Calculated net spin moments per atom of crystals of four elements

Calculated net spin moments per atom are given for 15 crystals of four elements. The calculations used r2SCAN and were run in VASP 6.6.1. All calculations used geometries relaxed beforehand with PBE+U. Mean atomic masses in the table are derived from the formulae, not from the calculations.

| crystal | structure | mean atomic mass (u) | net moment per atom (μB) |
|---|---|---|---|
| Ca2Mn2SiO7 | P2_1 | 28 | 0.000 |
| Cs2Rb4Mn2O5 | C2/m | 61 | 0.000 |
| TaCrPb2O6 | Fm-3m | 74 | 0.000 |
| KCoGe3O8 | C2 | 34 | 0.000 |
| Sr2ScVO6 | P2_1/c | 37 | 0.000 |
| MnFeIr2O6 | C2/m | 59 | 0.036 |
| Mg7FeGe4O16 | P-1 | 28 | 0.143 |
| Mg3V8MnO16 | Cm | 28 | 0.179 |
| Cs2RbCrF7 | Cmmm | 49 | 0.182 |
| Ca2Ti4V2O13 | C2/m | 28 | 0.190 |
| Cr2CuSe2O10 | C2/m | 32 | 0.333 |
| SrV2CrO7 | Pmmn | 32 | 0.364 |
| Cr2Tl2As2O7 | P1 | 60 | 0.461 |
| Na2Mn2Ag3O6 | P-31m | 44 | 0.538 |
| MnCoNi4O8 | F-43m | 34 | 0.857 |

A similar mean atomic mass does not imply a similar net spin moment per atom: MnFeIr2O6 and Cr2Tl2As2O7 have mean atomic masses of 59 u and 60 u, but net spin moments per atom of 0.036 μB and 0.461 μB. Within this set, the net spin moment per atom does not follow the mean atomic mass in any evident way.